Calculated values: elastic constant C12, volume per atom and minimum direct gap of crystals that contain scandium

All values in the table were calculated with HSE06 in VASP and give the elastic constant C12, volume per atom and minimum direct gap of 6 crystals that contain scandium.

```
crystal    structure  C12 (GPa)  volume per atom (Å³)  minimum direct gap (eV)
ScInS2          R-3m         26                  22.8                     2.19
ScCuSe2         R-3m         26                  25.3                     2.73
ScCdPS           R3m         51                  25.7                     3.10
ScCuS2          R-3m         33                  22.0                     3.23
Sc2CuAgO4      P-6m2         68                  13.4                     3.64
CuScO2          R-3m         71                  12.9                     3.71
```

The mean elastic constant C12 is 37 GPa for the 3 crystals that contain sulfur and 55 GPa for the others. As a tendency, a higher elastic constant C12 is found together with a larger minimum direct gap. One exception is ScCuS2, whose minimum direct gap (3.23 eV) is larger than that of ScCdPS (3.10 eV) while its elastic constant C12 (33 GPa) is lower than that of ScCdPS (51 GPa).